Crystals of space group F-43m that contain oxygen: band gap, formation energy and lattice parameter a

Here are band gap, formation energy and lattice parameter a for 14 crystals of space group F-43m that contain oxygen. All values come from PBEsol calculations run in VASP.

| crystal | band gap (eV) | formation energy (eV/atom) | a (Å) |
|---|---|---|---|
| BaSrZrPbO6 | 2.45 | -2.57 | 8.4103 |
| ZnSeO4 | 0.00 | -0.06 | 7.3299 |
| KCaHfNbO6 | 2.46 | -3.01 | 8.0504 |
| LiInFe4O8 | 0.00 | -1.33 | 8.4543 |
| Al4CdCuO8 | 0.00 | -2.43 | 8.2533 |
| KBaTiNbO6 | 1.62 | -2.95 | 7.9581 |
| BaSrHfNbO6 | 0.00 | -3.20 | 8.1753 |
| BaSrZrVO6 | 0.00 | -3.11 | 8.0149 |
| ZrTiO4 | 3.93 | -3.13 | 8.6856 |
| BaMnWSnO6 | 0.00 | -2.04 | 8.0551 |
| KLaHfSnO6 | 3.06 | -2.74 | 8.1323 |
| Cu8SeSO2 | 1.18 | -0.16 | 9.2182 |
| MgTi4MnO8 | 0.00 | -2.76 | 8.4428 |
| Zr6SnPbO8F12 | 2.39 | -3.40 | 10.8867 |

In this table, lattice parameter a and band gap don't show any clear relation. The lattice parameter a runs from 7.3299 Å for ZnSeO4 up to 10.8867 Å for Zr6SnPbO8F12. Usually the band gaps from PBEsol fall below the measured ones. Whether all of these crystals can be made is not something these calculations tell us, and some of them exist only on paper.